## Minimum direct gaps of crystals that contain nitrogen

Using HSE06@PBE in GPAW, we calculated the minimum direct gaps of 16 crystals that contain nitrogen, and the results are listed below. The structures used here had been relaxed beforehand with a different method, rev-vdW-DF2. The column for mean atomic mass is taken from the formula of each crystal, not from the calculations.

```
crystal           minimum direct gap (eV)  mean atomic mass (u)
BN (NiAs type)                      6.497                  12.4
YAlB2N4 (P3m1)                      1.984                  24.2
B8AsN7 (Fmm2)                       2.954                  16.2
Al2B3N5 (Fmm2)                      4.524                  15.6
AlB3P2N2 (P3m1)                     1.070                  18.7
HgAsI2N (Amm2)                      2.177                 108.7
InAlN2 (Pmma)                       1.660                  42.5
InBN2 (P-62m)                       2.494                  38.4
Tl2NCl (Pmn2_1)                     1.440                 114.6
BN (Fmm2)                           5.918                  12.4
GaN (Fmm2)                          2.871                  41.9
BN (P-6m2)                          5.832                  12.4
HgSbI2N (Amm2)                      2.333                 118.0
Al2NCl (Pmn2_1)                     1.485                  25.9
AlGa3B2N6 (Amm2)                    3.301                  28.5
AlB7N8 (Amm2)                       4.597                  13.4
```

Crystals with a larger minimum direct gap tend to have a lower mean atomic mass, though there are exceptions. Counterexample: HgSbI2N, minimum direct gap 2.333 eV, mean atomic mass 118.0 u, against AlB3P2N2, minimum direct gap 1.070 eV, mean atomic mass 18.7 u. The minimum direct gap is larger for HgSbI2N, the mean atomic mass higher. Of all entries, BN (NiAs type) has the largest minimum direct gap at 6.497 eV, and AlB3P2N2 has the smallest minimum direct gap at 1.070 eV.